# Table of computed maximum shift of a host atom and defect formation energy for indium interstitials

The table below lists the maximum shift of a host atom and defect formation energy of 10 indium interstitials. All values were calculated with SevenNet-l3i5 in SevenNet.

| crystal | crystal structure | defect | max. shift of a host atom (Å) | defect formation energy (eV) |
|---|---|---|---|---|
| In2SbAs | P3m1 | In interstitial, cell of 37 atoms | 0.16 | 1.2 |
| InAlN2 | Cm | In interstitial, cell of 37 atoms | 1.30 | 6.4 |
| ZnIn4CdO8 | F-43m | In interstitial, cell of 29 atoms | 1.75 | 3.3 |
| InAlSb2 | R3m | In interstitial, cell of 29 atoms | 0.32 | 1.6 |
| GaInN2 | R3m | In interstitial, cell of 29 atoms | 1.96 | 4.9 |
| InAs | zinc blende | In interstitial, cell of 33 atoms | 0.18 | 2.5 |
| ScInN2 | P3m1 | In interstitial, cell of 37 atoms | 0.83 | 4.3 |
| GaIn3O6 | R3 | In interstitial, cell of 41 atoms | 0.63 | 4.7 |
| AlInO3 | R3m | In interstitial, cell of 36 atoms | 2.41 | 5.1 |
| Sc6In2O | Fm-3m | In interstitial, cell of 37 atoms | 1.26 | 2.2 |

Of all the entries, the In interstitial in AlInO3 shows the largest maximum shift of a host atom (2.41 Å), while the In interstitial in In2SbAs shows the smallest maximum shift of a host atom (0.16 Å). In general, the defect formation energy tends to be higher where the maximum shift of a host atom is larger. A counterexample is provided by the In interstitial in ZnIn4CdO8 and the In interstitial in GaIn3O6. With a maximum shift of a host atom of 1.75 Å, the In interstitial in ZnIn4CdO8 exceeds the 0.63 Å of the In interstitial in GaIn3O6 in this respect, yet its defect formation energy is lower: 3.3 eV, as opposed to 4.7 eV for the In interstitial in GaIn3O6.